# Calculated lattice parameter a and Young's modulus for crystals of space group P3m1

The table lists lattice parameter a and Young's modulus for 7 crystals of space group P3m1. All values were calculated with rev-vdW-DF2 in Quantum ESPRESSO.

```json
[
  {"crystal": "MoSeS", "a (Å)": 3.2229, "Young's modulus (GPa)": 80},
  {"crystal": "AlSiPS", "a (Å)": 3.5703, "Young's modulus (GPa)": 57},
  {"crystal": "HfSeS", "a (Å)": 3.6739, "Young's modulus (GPa)": 63},
  {"crystal": "SnSeS", "a (Å)": 3.7760, "Young's modulus (GPa)": 50},
  {"crystal": "AlSnPS", "a (Å)": 3.7992, "Young's modulus (GPa)": 51},
  {"crystal": "HgGeSe", "a (Å)": 3.9443, "Young's modulus (GPa)": 18},
  {"crystal": "PbIBr", "a (Å)": 4.4863, "Young's modulus (GPa)": 18}
]
```

Where the Young's modulus is higher, the lattice parameter a is usually smaller. HfSeS and AlSiPS go against the tendency. The Young's modulus is higher for HfSeS, at 63 GPa against 57 GPa. Its lattice parameter a is still larger, at 3.6739 Å against 3.5703 Å.